## Calculated band gap, surface energy and ionisation energy of films that contain phosphorus

All values in the table were calculated with r2SCAN in GPAW 26.7.0 and give the band gap, surface energy and ionisation energy of 8 films that contain phosphorus.

```
crystal,crystal structure,film,band gap (eV),surface energy (J/m²),ionisation energy (eV)
BP(110),zinc blende,19.2 Å,0.60,2.09,5.7
Al3As2P(100),I-4m2,10.0 Å,1.20,0.91,5.7
GaP(110),zinc blende,7.8 Å,1.56,0.89,5.7
AlP(11-20),wurtzite,3.9 Å,2.58,0.79,6.2
CdSnP2(110),I-42d,8.3 Å,1.15,0.70,5.5
In3SbAsP(010),Cm,6.5 Å,0.68,0.58,5.1
AlInSbP(11-20),P3m1,8.5 Å,1.62,0.56,5.4
InBP2(11-20),R3m,7.3 Å,0.79,0.22,5.2
```

BP(110) has the highest surface energy in the table (2.09 J/m²), and InBP2(11-20) has the lowest surface energy (0.22 J/m²). As a tendency, a higher ionisation energy is found together with a higher surface energy. One exception is BP(110), whose surface energy (2.09 J/m²) is higher than that of AlP(11-20) (0.79 J/m²) while its ionisation energy (5.7 eV) is lower than that of AlP(11-20) (6.2 eV). The mean surface energy is 0.45 J/m² for the 3 crystals that contain indium and 1.08 J/m² for the others.